Below are transverse speed of sound, static permittivity and formation energy for 18 crystals of space group Fm-3m. All numbers come from PBE calculations run in VASP.

```
crystal,transverse speed of sound (km/s),static relative permittivity,formation energy (eV/atom)
CsRbCd2F6,2.18,13,-2.445
Cs2PbF6,0.98,8,-2.424
K2MgZnF6,3.26,8,-2.920
K2LiAlF6,2.76,9,-3.208
Na2LiAlF6,3.40,27,-3.144
Ag2SiF6,1.18,14,-2.183
Na2NbSbO6,4.68,48,-2.038
K2NiF6,1.84,6,-2.219
Li3As,3.42,22,-0.702
Ba2TiPbO6,3.30,63,-2.379
Li6CdCl8,2.47,18,-1.684
Ba2HfPbO6,3.07,45,-2.555
Cs2AgAsCl6,1.58,18,-1.237
Cs2GeF6,1.24,6,-2.772
Sr2HfGeO6,3.84,31,-2.830
Cs2GaAgF6,1.42,9,-2.430
Ba2ZrPbO6,3.24,46,-2.495
K2TaSbO6,4.40,21,-2.112
```

- At 4.68 km/s, the transverse speed of sound of Na2NbSbO6 is the highest in the set, while Cs2PbF6 sits at the bottom with 0.98 km/s.
- Crystals with a higher static permittivity mostly have a higher transverse speed of sound as well, though not in every case.
- Cs2AgAsCl6 and K2MgZnF6 go against this: Cs2AgAsCl6 has the higher static permittivity (18 against 8), yet its transverse speed of sound is lower, 1.58 km/s against 3.26 km/s.
- Splitting the table, the 5 crystals that contain caesium give a mean transverse speed of sound of 1.48 km/s, and the remaining ones 3.14 km/s.
- Going down the group, with one element exchanged at each step, the transverse speed of sound falls every time: Ba2TiPbO6 3.30 km/s, Ba2ZrPbO6 3.24 km/s, Ba2HfPbO6 3.07 km/s.